The table below lists the density of states near the Fermi level, density, Fermi velocity and lattice parameter a of 8 crystals of the Cu3Au type. All values were calculated with PBE in GPAW.

| crystal | DOS within 0.2 eV of the Fermi level (states/eV per atom) | density (g/cm³) | mean Fermi velocity (×10⁵ m/s) | a (Å) |
|---|---|---|---|---|
| Zn3Au | 0.3 | 10.541 | 13.073 | 3.96 |
| Al3Ni | 0.5 | 4.071 | 6.923 | 3.85 |
| HfAl3 | 0.5 | 6.277 | 8.045 | 4.09 |
| GaCu3 | 0.3 | 8.441 | 10.697 | 3.71 |
| Sr3Ca | 1.3 | 2.435 | 2.870 | 5.91 |
| Li3Ti | 1.7 | 1.580 | 1.284 | 4.16 |
| VIr3 | 0.6 | 18.517 | 4.527 | 3.83 |
| MgIn3 | 0.4 | 6.112 | 12.411 | 4.64 |

In most pairs of crystals, the one with the larger lattice parameter a has the lower density. The tendency does not hold for HfAl3 compared with Al3Ni. With 4.09 Å its lattice parameter a is larger than the 3.85 Å of Al3Ni, while its density of 6.277 g/cm³ is higher than 4.071 g/cm³. Of all crystals in the table, Sr3Ca has the largest lattice parameter a, at 5.91 Å, and GaCu3 the smallest, at 3.71 Å.